## Young's modulus and elastic constant C11 of crystals of space group P4/mbm, computed values

The table below lists the Young's modulus and elastic constant C11 of 11 crystals of space group P4/mbm, all calculated with PET-MAD-S 1.6 in UPET.

| crystal | Young's modulus (GPa) | C11 (GPa) |
|---|---|---|
| CsAsTe2 | 19.15 | 19.2 |
| RbAsTe2 | 19.68 | 20.1 |
| KAsTe2 | 21.55 | 21.9 |
| Rb3SiH7 | 22.21 | 25.8 |
| La2Pd2Bi | 65.39 | 96.0 |
| V2Al5 | 184.38 | 239.5 |
| Zr2TiSi2 | 212.74 | 236.7 |
| LaB2C2 | 230.87 | 339.1 |
| LuB2C2 | 251.08 | 433.2 |
| YB2C2 | 261.25 | 451.6 |
| TiTa2Si2 | 305.84 | 337.8 |

In general, a higher Young's modulus goes along with a higher elastic constant C11 in this set. TiTa2Si2 and LuB2C2 go against this: TiTa2Si2 has the higher Young's modulus of the two (305.84 GPa against 251.08 GPa), yet its elastic constant C11 is lower (337.8 GPa against 433.2 GPa). The 3 crystals that contain arsenic have a mean Young's modulus of 20.13 GPa, while the remaining ones average 191.72 GPa.